**Data brief: elastic constant C13 and longitudinal speed of sound of crystals of space group I-4 that contain sulfur**

Calculations with PBEsol in VASP gave the elastic constant C13 and longitudinal speed of sound of 9 crystals of space group I-4 that contain sulfur, which are listed in the table.

<table>
<tr><th>crystal</th><th>C13 (GPa)</th><th>longitudinal speed of sound (km/s)</th></tr>
<tr><td>CdSO4</td><td>11.3</td><td>2.3</td></tr>
<tr><td>ZnIn2S4</td><td>27.2</td><td>3.8</td></tr>
<tr><td>AlGaHgS4</td><td>34.2</td><td>4.0</td></tr>
<tr><td>YPS4</td><td>20.1</td><td>4.1</td></tr>
<tr><td>ZnAgPS4</td><td>37.2</td><td>4.2</td></tr>
<tr><td>AlPS4</td><td>23.3</td><td>4.4</td></tr>
<tr><td>Ga2CuAuS4</td><td>71.7</td><td>4.6</td></tr>
<tr><td>AlGaAg2S4</td><td>64.0</td><td>4.8</td></tr>
<tr><td>BPS4</td><td>36.3</td><td>5.5</td></tr>
</table>

A higher longitudinal speed of sound tended to go with a higher elastic constant C13. YPS4 (longitudinal speed of sound 4.1 km/s, elastic constant C13 20.1 GPa) and ZnIn2S4 (longitudinal speed of sound 3.8 km/s, elastic constant C13 27.2 GPa) did not fit: the crystal with the higher longitudinal speed of sound had the lower elastic constant C13.